### Ionisation energy, minimum direct gap and electron affinity for a set of films with (10-10) faces

Here we consider 10 films with (10-10) faces and report their ionisation energy, minimum direct gap and electron affinity, which were calculated at the HSE06@PBE level with GPAW 26.7.0. The geometries were taken from an earlier relaxation with PBEsol.

| crystal | crystal structure | film | ionisation energy (eV) | minimum direct gap (eV) | electron affinity (eV) |
|---|---|---|---|---|---|
| ZnS(10-10) | wurtzite | 9.8 Å | 6.8 | 3.517 | 3.25 |
| NaLi2H3(10-10) | P-3m1 | 7.9 Å | 4.2 | 3.622 | 1.23 |
| Si(10-10) | P6_3/mmc | 9.9 Å, H-capped | 4.9 | 1.414 | 3.50 |
| MgTe(10-10) | P6_3mc | 3.9 Å | 6.3 | 3.646 | 2.68 |
| SiC(10-10) | P6_3mc | 8.0 Å, H-capped | 5.6 | 3.772 | 1.87 |
| AlGa3In2As6(10-10) | P31m | 6.1 Å | 5.5 | 1.864 | 4.16 |
| MgSe(10-10) | wurtzite | 14.6 Å | 6.9 | 3.553 | 3.31 |
| CsRbCl2(10-10) | P-3m1 | 8.0 Å | 7.3 | 5.873 | 1.48 |
| AlInO3(10-10) | P6_3/mmc | 11.3 Å | 6.8 | 3.002 | 3.91 |
| Li2HCl(10-10) | R-3m | 5.8 Å | 6.3 | 4.943 | 1.37 |

At one end of the range stands AlGa3In2As6(10-10), with an electron affinity of 4.16 eV, and at the other NaLi2H3(10-10), with 1.23 eV. On the whole, the minimum direct gap is smaller where the electron affinity is larger, although the trend is not strict. Among the departures from this tendency is SiC(10-10). Its electron affinity of 1.87 eV exceeds the 1.23 eV of NaLi2H3(10-10), whereas its minimum direct gap (3.772 eV) is larger than the 3.622 eV found for NaLi2H3(10-10).